The band gaps given here for 15 crystals that contain sulfur were calculated, with HSE03 as the method and VASP as the code. Before these calculations, the structures had been relaxed with PBE+D3(BJ). Unlike the other columns, the mean atomic mass is simply worked out from the formula.

```
crystal              band gap (eV)  mean atomic mass (u)
WMoSe2S2 (P-6m2)               0.9                    84
Bi4Sb4Te5SeS6 (Pm)             0.8                   112
Zr3SnSe6S2 (Pm)                0.0                    78
WMoS4 (Pm)                     1.2                    68
Bi4Sb4TeSe5S6 (Pm)             0.7                   102
Sn4Se5S3 (Pm)                  1.0                    80
Hf2TiS6 (C2/m)                 0.9                    66
CdSnS3 (R-3)                   1.3                    65
HfSnSe2S2 (P2/m)               0.0                    87
Bi2S3 (C2/m)                   1.5                   103
W3MoS8 (P-6m2)                 1.2                    75
Bi2SBr2O (P-4m2)               1.8                   104
WS3 (P6/mmm)                   0.0                    70
Bi4Sb4Te3Se3S6 (Pm)            0.5                   107
VSn4SeS9 (P3m1)                0.0                    60
```

Averaged over the 8 crystals that contain selenium, the band gap is 0.5 eV. For the rest it is 1.1 eV. In this table, the band gap and the mean atomic mass show no clear relation.